Calculated band gap and maximum atomic spin moment of films that contain gadolinium

The table lists 8 films that contain gadolinium with their band gap and maximum atomic spin moment. All values come from PBEsol calculations run in the unnamed code.

| crystal | crystal structure | film | band gap (eV) | max. spin moment of an atom (μB) |
|---|---|---|---|---|
| GdPt3(111) | Cu3Au type | 4.7 Å | 0.00 | 6.908 |
| GdY5(010) | Amm2 | 3.6 Å | 0.00 | 7.329 |
| GdS(110) | rock salt | 9.8 Å | 0.00 | 6.843 |
| Li3Gd2Ag5(110) | – | 11 Å, Gd at the surface | 0.00 | 7.180 |
| LiGdSe2(11-20) | R-3m | 6.1 Å | 0.28 | 6.894 |
| GdGa2InO6(100) | – | 13 Å, Gd at the surface | 1.65 | 6.737 |
| Gd2O3(11-20) | – | 7 Å, Gd at the surface | 2.33 | 6.826 |
| GdScO3(001) | Pnma | 5.4 Å | 2.83 | 6.796 |

- GdY5(010) has the largest maximum atomic spin moment here, 7.329 μB. GdGa2InO6(100) has the smallest, 6.737 μB.
- Now compare the band gap with the maximum atomic spin moment. Crystals whose band gap is larger mostly have a smaller maximum atomic spin moment. This is a tendency, not a strict rule.
- Compare LiGdSe2(11-20) with GdS(110). The band gap is 0.28 eV for LiGdSe2(11-20) and 0.00 eV for GdS(110). The maximum atomic spin moment is 6.894 μB for LiGdSe2(11-20) and 6.843 μB for GdS(110). So here the trend breaks, since the maximum atomic spin moment of LiGdSe2(11-20) is larger.
- Now split the table. 3 crystals contain oxygen. Their mean maximum atomic spin moment is 6.786 μB. The others average 7.031 μB.